# Density and mean nearest-neighbour distance across crystals of space group P2 that contain silicon

For 15 crystals of space group P2 that contain silicon, the density and mean nearest-neighbour distance were calculated with PBEsol, using VASP. The results are collected in the table that follows. Mean atomic masses follow from the chemical formulas and are therefore not computed quantities.

| crystal | mean atomic mass (u) | density (g/cm³) | mean nearest-neighbour distance (Å) |
|---|---|---|---|
| Ti4TaSiGe6 | 69.7 | 7.427 | 2.629 |
| HfTa2Si2Ge4 | 98.6 | 10.416 | 2.621 |
| ZrTiSi2Ge2 | 56.8 | 5.943 | 2.604 |
| ZrWSi4 | 64.6 | 7.323 | 2.561 |
| HfTiTa2Si8 | 67.7 | 7.742 | 2.554 |
| ZrTiMoSi6 | 44.8 | 5.172 | 2.550 |
| Zr2TiMoSi8 | 45.9 | 5.137 | 2.541 |
| ZrVSi4 | 42.4 | 4.895 | 2.535 |
| ZrTaWMoSi8 | 64.7 | 7.513 | 2.529 |
| TiVMoSi6 | 40.4 | 5.090 | 2.497 |
| HfSiGeSnSe8 | 85.8 | 6.195 | 2.430 |
| SiGe3O8 | 31.2 | 5.853 | 1.826 |
| ZrSiGeO6 | 32.0 | 2.909 | 1.698 |
| HfSiGeO6 | 41.7 | 3.844 | 1.695 |
| TiSiGeO6 | 27.2 | 2.701 | 1.682 |

The highest density in the table belongs to HfTa2Si2Ge4 (10.416 g/cm³), the lowest to TiSiGeO6 (2.701 g/cm³). Read row by row, the table suggests that the mean atomic mass mostly follows the density upward. The tendency does not hold everywhere. For SiGe3O8, the density is 5.853 g/cm³, above the 4.895 g/cm³ of ZrVSi4, but the mean atomic mass of SiGe3O8, 31.2 u, is lower than that of ZrVSi4, 42.4 u. Density is the mean atomic mass divided by the volume per atom. For ZrVSi4 the volume per atom is 14.388 Å³, while for SiGe3O8 it is 8.841 Å³, and this difference more than offsets the heavier atoms of ZrVSi4, making it the less dense crystal. Replacing one element by its heavier neighbours in the same group raises the density each time: TiSiGeO6 2.701 g/cm³, ZrSiGeO6 2.909 g/cm³, HfSiGeO6 3.844 g/cm³.